What follows are 10 crystals of space group F-43m with their volume per atom, formation energy and density. Every value comes from our own PET-MAD-S 1.6 calculations in UPET 0.3.1.

```
crystal,volume per atom (Å³),formation energy (eV/atom),density (g/cm³)
InBSeF4,13.43,-2.118,4.955
MgHfZn4,16.11,-0.143,7.977
ZrTiIr4,16.34,-0.616,15.382
Li2AuSb,17.53,-0.579,7.876
In5CuS8,22.01,-0.764,4.818
LiIn2Cd,22.35,-0.126,6.482
In5AuS8,22.80,-0.702,5.346
In5AgS8,22.96,-0.749,4.847
RbKTiCl6,27.11,-2.113,2.621
CsRbInAgBr6,33.35,-1.465,4.583
```

On the whole, the volume per atom goes down as the density goes up. Expect some exceptions. Take Li2AuSb (density 7.876 g/cm³, volume per atom 17.53 Å³) and InBSeF4 (density 4.955 g/cm³, volume per atom 13.43 Å³). The first has the higher density, but its volume per atom is larger, which goes against the trend. The higher density of Li2AuSb compared with InBSeF4, despite its larger volume per atom, comes from its heavier atoms: 83 u on average against 40 u. Density is the mean atomic mass divided by the volume per atom, so nothing else is needed to explain it. Look at In5CuS8 22.01 Å³, In5AgS8 22.96 Å³, In5AuS8 22.80 Å³. One element moves down its group each time, yet the volume per atom changes direction along the way.